This table covers 10 crystals of three elements. For each of them it gives the density, formation energy and mean nearest-neighbour distance. The values come from LDA calculations run in VASP.

\begin{tabular}{lrrr}
\hline
crystal & density (g/cm³) & formation energy (eV/atom) & mean nearest-neighbour distance (Å) \\
\hline
YInPt (P-62m) & 10.72 & -1.06 & 2.8277 \\
GaAlAs2 (Cm) & 4.59 & -0.38 & 2.4327 \\
LiCu2Sn (P6\_3/mmc) & 7.37 & -0.23 & 2.4533 \\
Li2Zn3Te4 (P-43m) & 5.30 & -0.58 & 2.6282 \\
Si3GeO8 (R3m) & 2.22 & -2.78 & 1.6097 \\
HfZn6W (P4/mmm) & 11.02 & -0.08 & 2.6872 \\
ZrGeN2 (P-6m2) & 6.53 & -0.67 & 2.2668 \\
In4AgAu3 (R3) & 11.98 & -0.16 & 2.7838 \\
VAlO3 (cubic perovskite) & 4.66 & -2.19 & 1.9243 \\
Sc6InN7 (Immm) & 5.15 & -1.97 & 2.2056 \\
\hline
\end{tabular}

No crystal in the table exceeds the formation energy of HfZn6W, which is -0.08 eV/atom. None falls below that of Si3GeO8, which is -2.78 eV/atom. Where the formation energy is higher, the density is mostly higher too. An exception appears with GaAlAs2 and YInPt. With -0.38 eV/atom, GaAlAs2 has the higher formation energy, while YInPt has -1.06 eV/atom. The density of GaAlAs2, 4.59 g/cm³, is lower than the 10.72 g/cm³ of YInPt.